### Table of minimum direct gap and electron affinity for sheets that contain selenium

Calculated quantities: minimum direct gap and electron affinity. Set: 16 sheets that contain selenium. Method: HSE03. Program: VASP. Structures used in these calculations had been relaxed with PBE+D3(BJ).

```
crystal,form,minimum direct gap (eV),electron affinity (eV)
Bi2Se3,3 layers,0.68,5.093
ZrHfSe4,2 layers,0.81,5.037
GeSnSe2S2,2 layers,0.90,5.423
GeSn3Se8,single layer,0.98,5.392
GeSeS,2 layers,1.00,5.863
Sb2Se3,3 layers,1.20,4.163
SnSe2,4 layers,1.34,5.227
InSe,3 layers,1.41,4.424
ZrSe2,4 layers,1.59,5.186
GaInSe2,2 layers,1.85,4.116
MoSe2,4 layers,1.87,4.038
Sc2CdSe4,single layer,2.00,3.880
GaInSeS,single layer,2.06,4.207
HfSeS,2 layers,2.16,4.964
Y2Se3,3 layers,2.88,4.582
Al2SeS,single layer,3.31,3.819
```

In general, where the electron affinity is larger, the minimum direct gap is smaller. GeSeS and Bi2Se3 deviate from this tendency. GeSeS has the larger electron affinity of the two (5.863 eV against 5.093 eV), yet its minimum direct gap is larger than that of Bi2Se3 (1.00 eV against 0.68 eV). A close match in electron affinity between Sc2CdSe4 and Al2SeS (3.880 eV, 3.819 eV) is accompanied by a clear difference in minimum direct gap (2.00 eV, 3.31 eV).